# Crystals that contain tin: band gap and effective electron mass

The table below lists the band gap and effective electron mass of 6 crystals that contain tin, calculated with AM05 in SIESTA. The crystal structures had been relaxed with PBEsol before these calculations. The mean atomic mass needed no calculation beyond the formula.

| crystal | structure | mean atomic mass (u) | band gap (eV) | electron mass (mₑ) |
|---|---|---|---|---|
| Cd2SiSnO6 | R3 | 46.8 | 1.59 | 0.209 |
| BaSr3Sn4O12 | Pmm2 | 53.4 | 1.47 | 0.333 |
| SrSnO3 | Imma | 50.9 | 1.72 | 0.350 |
| HfSi2SnO8 | Pm | 40.1 | 2.14 | 0.459 |
| SnSiO4 | P2 | 35.1 | 2.71 | 0.490 |
| La2MnSnO6 | C2/m | 54.7 | 0.58 | 0.530 |

The largest band gap in the table was found for SnSiO4, at 2.71 eV. The smallest band gap was that of La2MnSnO6, at 0.58 eV. There was a general trend in the table for the mean atomic mass to be lower when the band gap was larger. SrSnO3 and Cd2SiSnO6 went against the tendency. The band gap was larger for SrSnO3 (1.72 eV) than for Cd2SiSnO6 (1.59 eV), while the mean atomic mass of SrSnO3 (50.9 u) was higher than that of Cd2SiSnO6 (46.8 u). The mean band gap was 2.15 eV among the 3 crystals that contain silicon and 1.26 eV among the rest.